For 7 films with (001) faces, the band gap, surface energy and density of states near the Fermi level were calculated with r2SCAN+rVV10 using the unnamed code, and the values are given below.

```
crystal       crystal structure    film  band gap (eV)  surface energy (J/m²)  DOS within 0.2 eV of the Fermi level (states/eV per atom)
ZrAg(001)                P4/nmm   6.5 Å          0.000                  2.804                                                        2.0
Hf2Cd(001)               I4/mmm  13.7 Å          0.000                  2.930                                                        1.1
ZrRuP(001)                 Pnma  10.9 Å          0.000                  2.720                                                        0.7
Ga4Ni3(001)                C2/m   4.6 Å          0.000                  1.489                                                        0.5
Cu(001)                     fcc   3.6 Å          0.000                  2.013                                                        0.3
Sr2FeO3(001)               Immm  12.4 Å          0.000                  0.873                                                        0.2
Hf2TiC3(001)             I4/mmm  13.5 Å          0.000                  1.996                                                        0.1
```

For Hf2Cd(001) a surface energy of 2.930 J/m² was obtained, the highest in the set, and for Sr2FeO3(001) one of 0.873 J/m², the lowest. Where the density of states near the Fermi level is higher, the surface energy is mostly higher too. Against the trend, a higher density of states near the Fermi level is found for ZrAg(001) than for Hf2Cd(001) (2.0 states/eV per atom and 1.1 states/eV per atom), whereas the surface energy of ZrAg(001) is lower: 2.804 J/m², compared with 2.930 J/m².